Point defects in crystals that contain rhodium: distance to the site's neighbours and change in volume per atom

The table lists the distance to the site's neighbours and change in volume per atom of 12 point defects in crystals that contain rhodium, calculated with PBEsol in GPAW 26.7.0.

| crystal | crystal structure | defect | mean distance to neighbours (Å) | change in volume (%) |
|---|---|---|---|---|
| Zr2Rh | I4/mcm | Pd-doped, cell of 24 atoms | 2.80 | 0.139 |
| Rh2Bi | antifluorite | Pb-doped, cell of 24 atoms | 2.67 | −0.066 |
| LiRhB2 | P-6m2 | P-doped, cell of 24 atoms | 1.78 | 4.199 |
| CoRh2O4 | spinel | Sb-doped, cell of 28 atoms | 2.13 | 4.250 |
| CuRhO2 | R-3m | Pb-doped, cell of 28 atoms | 2.35 | 4.948 |
| RhSbS | P2_13 | 25% Cl | 2.57 | 2.456 |
| Li8AlGa3Rh4 | P-43m | Cd-doped, cell of 32 atoms | 2.68 | 1.805 |
| Al3Rh | Cu3Au type | Au-doped, cell of 32 atoms | 2.79 | 1.508 |
| LaRh2B2C | I4/mmm | Lu-doped, cell of 30 atoms | 2.59 | −1.471 |
| LaRhGe3 | I4mm | 16.7% Sb | 2.54 | 4.837 |
| Rh2Ir | CdI2 type | 25% Ag, −1.6% biaxial strain in the (0001) plane | 2.71 | 0.594 |
| Co3Rh | P-6m2 | 25% Pd | 2.58 | 0.347 |

No crystal in the table exceeds the distance to the site's neighbours of Pd-doped Zr2Rh, 2.80 Å, and none falls below that of P-doped LiRhB2, 1.78 Å. Crystals with larger distances to the site's neighbours mostly have smaller changes in volume per atom. The trend does not always hold. Au-doped Al3Rh has a larger distance to the site's neighbours than Lu-doped LaRh2B2C (2.79 Å against 2.59 Å), yet its change in volume per atom is larger: 1.508 % compared with −1.471 %. LaRhGe3 with 16.7% Sb and Co3Rh with 25% Pd have nearly the same distance to the site's neighbours (2.54 Å and 2.58 Å) but clearly different changes in volume per atom (4.837 % and 0.347 %).